## Crystals of space group Amm2: mean nearest-neighbour distance, minimum optical phonon frequency and shear modulus

The table below lists the mean nearest-neighbour distance, minimum optical phonon frequency and shear modulus of 8 crystals of space group Amm2, calculated with PET-MAD-S 1.6 in UPET.

```
crystal     mean nearest-neighbour distance (Å)  min. optical phonon at Γ (cm⁻¹)  shear modulus (GPa)
MgCd2HgTe4                                 2.82                            13.34                   10
KNa2S3                                     2.54                            57.52                   11
MgCd2HgSe4                                 2.62                            22.37                   15
MgCuH3F                                    1.77                           119.60                   24
CaZrGa2Pb2                                 2.89                            37.15                   28
Ge7Pb                                      2.51                            32.08                   28
Ta2W3MoN6                                  2.19                            92.94                  129
VMoSi3Ge                                   2.58                           180.03                  158
```

VMoSi3Ge shows the highest minimum optical phonon frequency, 180.03 cm⁻¹, whereas MgCd2HgTe4 shows the lowest, 13.34 cm⁻¹. Crystals with a higher shear modulus tend to have a higher minimum optical phonon frequency as well. Comparing Ge7Pb with KNa2S3 gives a counterexample. The shear modulus is higher for Ge7Pb (28 GPa against 11 GPa), while the minimum optical phonon frequency is lower (32.08 cm⁻¹ against 57.52 cm⁻¹).